### Table: elastic constant C44 and density, crystals of space group P4/nmm

Calculated elastic constant C44 and density for 11 crystals of space group P4/nmm (SevenNet-l3i5, SevenNet).

```
crystal     C44 (GPa)  density (g/cm³)
PdIrGe              2             12.7
AlInFe2Co4         91              8.1
LiZrSiAs           50              4.9
In2PF               4              5.3
ThSO               49              8.6
Gd2BiN             13              9.3
ThSeO              45              9.4
NaAlSi             13              2.1
ZnAlFe2Co4        103              7.8
ZrNbC2            126              7.0
ThNi2P2            67              9.0
```

Range of elastic constant C44: from 2 GPa for PdIrGe up to 126 GPa for ZrNbC2. Between the elastic constant C44 and the density there is no clear connection in this set.